We computed elastic constant C11, elastic constant C12 and volume per atom with SevenNet-0 in SevenNet for 12 crystals with the rock-salt structure, and the table gives the results.

| crystal | C11 (GPa) | C12 (GPa) | volume per atom (Å³) |
|---|---|---|---|
| HfC | 540.9 | 114.57 | 12.6 |
| VN | 423.8 | 190.83 | 8.8 |
| TaGe | 371.7 | 52.37 | 17.4 |
| GeTe | 169.4 | 4.29 | 27.1 |
| GeS | 167.6 | −1.14 | 20.2 |
| LaS | 162.8 | 41.53 | 25.4 |
| SnS | 111.1 | 23.43 | 25.0 |
| PbS | 110.3 | 19.13 | 27.1 |
| MgSe | 104.9 | 48.81 | 20.9 |
| ScSb | 100.0 | 29.75 | 25.8 |
| PbSe | 97.0 | 13.48 | 30.1 |
| LiCl | 66.4 | 29.70 | 16.9 |

As a rule, crystals with a higher elastic constant C12 here have a smaller volume per atom, though not every pair follows it. The tendency does not hold for ScSb compared with GeS. Although the elastic constant C12 of ScSb is higher, at 29.75 GPa against −1.14 GPa, its volume per atom of 25.8 Å³ is larger than the 20.2 Å³ of GeS.

Here the volume per atom increases step by step as one element moves down its group: GeS 20.2 Å³, SnS 25.0 Å³, PbS 27.1 Å³. For ScSb the elastic constant C12 is 29.75 GPa, for LiCl it is 29.70 GPa, which is nearly the same. The volume per atom, however, is 25.8 Å³ for ScSb and 16.9 Å³ for LiCl. The largest volume per atom in the table belongs to PbSe (30.1 Å³), the smallest to VN (8.8 Å³).